# Computed values of electronic permittivity, Debye temperature and basal-plane lattice thermal conductivity at 300 K for crystals of space group I-4

The table below lists the electronic permittivity, Debye temperature and basal-plane lattice thermal conductivity at 300 K of 13 crystals of space group I-4. All values were calculated with PBEsol using VASP.

\begin{tabular}{lrrr}
\hline
crystal & electronic relative permittivity & elastic Debye temperature (K) & basal-plane lattice thermal conductivity at 300 K (W/(m K)) \\
\hline
InAsS4 & 6.30 & 195.6 & 1.36 \\
Ga2CdSe4 & 7.79 & 220.3 & 4.18 \\
GaAsS4 & 6.41 & 237.9 & 2.59 \\
BPSe4 & 8.50 & 249.8 & 5.26 \\
Ga2HgS4 & 6.91 & 252.0 & 3.03 \\
Ga2CdS4 & 6.10 & 279.2 & 6.87 \\
ZnGa2S4 & 6.25 & 339.3 & 11.46 \\
SiGeO4 & 2.49 & 367.7 & 13.80 \\
LiBePS4 & 5.24 & 374.3 & 6.43 \\
BPS4 & 6.62 & 415.4 & 14.98 \\
AlNO4 & 2.74 & 477.0 & 8.53 \\
ScAl2GaN4 & 5.70 & 647.3 & 48.43 \\
MgAl2GeN4 & 4.90 & 759.8 & 83.85 \\
\hline
\end{tabular}

- Crystals with a higher electronic permittivity tend to have a lower Debye temperature.
- An exception is provided by BPS4 and Ga2CdS4. The electronic permittivity is higher for BPS4, at 6.62 compared with 6.10, yet the Debye temperature of BPS4 is higher, at 415.4 K compared with 279.2 K.
- Of the crystals listed, 3 contain aluminium. Their mean electronic permittivity is 4.45, against 6.26 for the others.
- The highest electronic permittivity in the table is found for BPSe4 (8.50), and the lowest electronic permittivity for SiGeO4 (2.49).